**Minimum direct gap, volume per atom and density across crystals that contain sulfur**

The table below lists 15 crystals that contain sulfur with their minimum direct gap, volume per atom and density, all of them calculated with LDA in SIESTA 5.4.2.

```json
[
  {"crystal": "PbBi6S10 (R-3m)", "minimum direct gap (eV)": 0.291, "volume per atom (Å³)": 24.77, "density (g/cm³)": 7.0},
  {"crystal": "CdHgS2 (P6_3mc)", "minimum direct gap (eV)": 0.296, "volume per atom (Å³)": 24.68, "density (g/cm³)": 6.3},
  {"crystal": "ZrHfSe2S2 (Pm)", "minimum direct gap (eV)": 0.435, "volume per atom (Å³)": 21.88, "density (g/cm³)": 6.2},
  {"crystal": "CdPbS2 (R3m)", "minimum direct gap (eV)": 1.673, "volume per atom (Å³)": 28.18, "density (g/cm³)": 5.7},
  {"crystal": "Sb2S3 (Pnma)", "minimum direct gap (eV)": 0.995, "volume per atom (Å³)": 22.96, "density (g/cm³)": 4.9},
  {"crystal": "BaS (rock salt)", "minimum direct gap (eV)": 2.141, "volume per atom (Å³)": 31.19, "density (g/cm³)": 4.5},
  {"crystal": "Mg5Hg3SeS7 (P3m1)", "minimum direct gap (eV)": 0.751, "volume per atom (Å³)": 23.69, "density (g/cm³)": 4.5},
  {"crystal": "MgZnSeS (P3m1)", "minimum direct gap (eV)": 1.758, "volume per atom (Å³)": 22.25, "density (g/cm³)": 3.7},
  {"crystal": "GeS2 (P4_2/nmc)", "minimum direct gap (eV)": 0.955, "volume per atom (Å³)": 20.89, "density (g/cm³)": 3.6},
  {"crystal": "GeS2 (P3_121)", "minimum direct gap (eV)": 1.482, "volume per atom (Å³)": 21.67, "density (g/cm³)": 3.5},
  {"crystal": "MgZn2S3 (P3m1)", "minimum direct gap (eV)": 2.446, "volume per atom (Å³)": 20.11, "density (g/cm³)": 3.5},
  {"crystal": "MgZn2S3 (R3m)", "minimum direct gap (eV)": 2.522, "volume per atom (Å³)": 20.13, "density (g/cm³)": 3.5},
  {"crystal": "Mg2ZnCdS4 (Cm)", "minimum direct gap (eV)": 2.222, "volume per atom (Å³)": 21.89, "density (g/cm³)": 3.4},
  {"crystal": "LiMg2GaS4 (I-42m)", "minimum direct gap (eV)": 3.181, "volume per atom (Å³)": 20.93, "density (g/cm³)": 2.5},
  {"crystal": "Li2S (P6_3/mmc)", "minimum direct gap (eV)": 3.424, "volume per atom (Å³)": 15.05, "density (g/cm³)": 1.7}
]
```

Looking across the table, a larger minimum direct gap tends to come with a lower density. Compare CdPbS2 with GeS2 (P4_2/nmc). The minimum direct gap is larger for CdPbS2 (1.673 eV against 0.955 eV), but the density of CdPbS2 is higher (5.7 g/cm³ against 3.6 g/cm³). Of all the crystals here, the minimum direct gap is largest for Li2S (3.424 eV) and smallest for PbBi6S10 (0.291 eV).

Usually LDA puts volumes slightly below the measured values, so densities end up slightly above them. Keep in mind that the calculations say nothing about whether each crystal can be made, and some of these exist only on paper.